**Computed maximum gap near the Fermi level and maximum atomic spin moment for a set of point defects in crystals that contain tin**

The table below lists the maximum gap near the Fermi level and maximum atomic spin moment of 11 point defects in crystals that contain tin, calculated with HSE06 in the unnamed code. Before these calculations, all structures had been relaxed with r2SCAN.

```
crystal     crystal structure                                      defect  max. gap near the Fermi level (eV)  max. spin moment of an atom (μB)
ZnSnO3                    R-3                  Fe-doped, cell of 40 atoms                                 2.2                              3.72
Cu2ZnSnS4               I-42m                  Cr-doped, cell of 40 atoms                                 1.0                              3.47
Ca2SnO4                  Pbam                   C-doped, cell of 56 atoms                                 2.6                              1.21
SiGe3Sn2N8                R3m  Sn vacancy (4-fold site), cell of 27 atoms                                 1.1                              0.69
Ge2SnN4                P2_1/m                Sn vacancy, cell of 27 atoms                                 1.4                              0.65
Cu2ZnSnSe4                I-4                  Re-doped, cell of 40 atoms                                 0.7                              0.64
SnO2                   rutile                                    3.12% As                                 1.1                              0.48
KSn2Cl5                I4/mcm                                      25% In                                 1.6                              0.28
Ge2SnO6                  C2/c                  Bi-doped, cell of 36 atoms                                 2.1                              0.19
Si3SnO8                  Immm                  Bi-doped, cell of 48 atoms                                 1.9                              0.16
Mg2SiSnO6                  R3                  Ga-doped, cell of 40 atoms                                 5.2                              0.16
```

There is no obvious connection between the maximum atomic spin moment and the maximum gap near the Fermi level of these crystals. The 6 crystals that contain oxygen have a mean maximum gap near the Fermi level of 2.5 eV, compared with 1.2 eV for the rest.